Calculated minimum optical phonon frequency and volume per atom for 10 crystals of three elements. Method PBE, program GPAW.

```
crystal	min. optical phonon at Γ (cm⁻¹)	volume per atom (Å³)
ZnFeCo2 (P4/mmm)	183	11.7
KCuH3 (cubic perovskite)	181	10.4
ZrHfO4 (I-4m2)	127	14.4
GaInBi2 (P3m1)	21	36.5
In2SbAs (R3m)	37	32.7
Si2GeSn3 (P3m1)	43	28.5
Si2CO6 (C2)	126	10.7
ZrTiN2 (P4/mmm)	219	11.0
Li2LaGa (Heusler)	89	20.6
RbYS2 (R-3m)	73	27.6
```

Range of volume per atom: from 10.4 Å³ for KCuH3 to 36.5 Å³ for GaInBi2. In most rows a larger volume per atom goes with a lower minimum optical phonon frequency.

Counterexample: volume per atom of ZnFeCo2 is larger than that of Si2CO6 (11.7 Å³, 10.7 Å³), yet the minimum optical phonon frequency of ZnFeCo2 is higher (183 cm⁻¹, 126 cm⁻¹). ZrTiN2 and KCuH3 also go against the trend: ZrTiN2 has the larger volume per atom (11.0 Å³ vs. 10.4 Å³), but its minimum optical phonon frequency is higher (219 cm⁻¹ vs. 181 cm⁻¹).